# Data set on films with (001) faces, with surface energy relative to the bulk and H2, minimum direct gap and electron affinity

Listed are 8 films with (001) faces with their surface energy relative to the bulk and H2, minimum direct gap and electron affinity, as calculated in GPAW 26.7.0 with PBE.

| crystal | crystal structure | film | surface energy against bulk and H2 (J/m²) | minimum direct gap (eV) | electron affinity (eV) |
|---|---|---|---|---|---|
| Si(001) | Ia-3 | 6.7 Å, H-capped | 0.061 | 1.137 | 3.7 |
| Si2Ge(001) | C2/c | 6.5 Å, H-capped | 0.151 | 1.220 | 3.6 |
| Si3Ge(001) | Cmcm | 5.9 Å, H-capped | 0.169 | 1.520 | 3.3 |
| SiGe2(001) | Cmcm | 13.1 Å, H-capped | 0.238 | 0.362 | 4.0 |
| Ge(001) | P4_32_12 | 5.4 Å, H-capped | 0.458 | 1.938 | 3.4 |
| SiGe2Sn(001) | C2/m | 7.1 Å, H-capped | 0.489 | 0.967 | 3.7 |
| Ge5Sn(001) | C2/m | 10.7 Å, H-capped | 0.532 | 0.510 | 4.1 |
| SiGe(001) | Pmma | 22.4 Å, H-capped | 0.685 | 0.719 | 3.8 |

Of the crystals listed, Ge(001) had the largest minimum direct gap, 1.938 eV, and SiGe2(001) the smallest minimum direct gap, 0.362 eV. On the whole, a larger electron affinity went with a smaller minimum direct gap in this table. Against this tendency, Ge(001) had a larger electron affinity than Si3Ge(001) (3.4 eV and 3.3 eV) but a larger minimum direct gap (1.938 eV and 1.520 eV).